# Calculated maximum atomic spin moment, maximum gap near the Fermi level and substitution energy: point defects in crystals that contain hafnium

Calculated maximum atomic spin moment, maximum gap near the Fermi level and substitution energy are given here for 6 point defects in crystals that contain hafnium. The method is r2SCAN, and the program is the unnamed code.

| crystal | crystal structure | defect | max. spin moment of an atom (μB) | max. gap near the Fermi level (eV) | substitution energy (eV) |
|---|---|---|---|---|---|
| HfSn3O8 | C222 | V-doped, cell of 48 atoms | 0.807 | 1.74 | −1.895 |
| Hf3TiO8 | P-43m | Y-doped, cell of 48 atoms | 0.046 | 3.90 | 2.360 |
| ZrHf3O8 | P-42m | Y-doped, cell of 48 atoms | 0.044 | 4.86 | 2.591 |
| La2MgHfO6 | P2_1/c | N-doped, cell of 40 atoms | 0.691 | 3.11 | 5.558 |
| SrHfO3 | I4/mcm | Bi-doped, cell of 40 atoms | 0.232 | 3.16 | 6.911 |
| HfSiO4 | I4_1/amd | Sb-doped, cell of 48 atoms | 0.136 | 2.96 | 8.290 |

No clear link between the substitution energy and the maximum atomic spin moment appears in these data. At 8.290 eV, Sb-doped HfSiO4 has the highest substitution energy in the table. At the other end stands V-doped HfSn3O8, with −1.895 eV.

Defect energies are given for neutral defects. The reference for exchanged atoms is the pure elements.